This table gives formation energy, mean nearest-neighbour distance, maximum zone-centre phonon frequency without LO shift and minimum optical phonon frequency for 11 crystals that contain platinum, all values calculated with PET-OMat-S in UPET.

| crystal | structure | formation energy (eV/atom) | mean nearest-neighbour distance (Å) | max. phonon at Γ, no LO shift (cm⁻¹) | min. optical phonon at Γ (cm⁻¹) |
|---|---|---|---|---|---|
| MnFe2Pt9 | P4/mmm | -0.267 | 2.75 | 197 | 58.29 |
| Mn2Pd5Pt | P4/mmm | -0.273 | 2.77 | 208 | 96.46 |
| NiCuAuPt | Pmm2 | -0.052 | 2.65 | 214 | 81.26 |
| Fe4Ni2PdPt | Pmm2 | -0.076 | 2.59 | 256 | 98.98 |
| Fe2NiPt | P2/m | -0.089 | 2.60 | 264 | 89.56 |
| Ni2Pt | P-3m1 | -0.006 | 2.51 | 269 | 91.75 |
| Pd5PtSi2Ge | Amm2 | -0.622 | 2.48 | 375 | 54.83 |
| FePtSi2 | P2_1 | -0.430 | 2.39 | 377 | 65.31 |
| Pt8Si5Ge3 | Cm | -0.578 | 2.45 | 383 | -30.78 |
| Co3Pt2Si10 | R-3m | -0.437 | 2.34 | 389 | 27.31 |
| Al6Pt6W | Cm | -0.635 | 2.54 | 408 | 65.26 |

The formation energy ranges from -0.635 eV/atom for Al6Pt6W to -0.006 eV/atom for Ni2Pt. In most cases the formation energy is higher where the minimum optical phonon frequency is higher.

Although the minimum optical phonon frequency of Mn2Pd5Pt is higher than that of NiCuAuPt (96.46 cm⁻¹ against 81.26 cm⁻¹), its formation energy is lower (-0.273 eV/atom against -0.052 eV/atom). For the 4 crystals that contain nickel, the mean formation energy is -0.056 eV/atom, against -0.463 eV/atom for the others. In the table, negative phonon frequencies denote imaginary frequencies, which indicate that the structure is not stable in this form.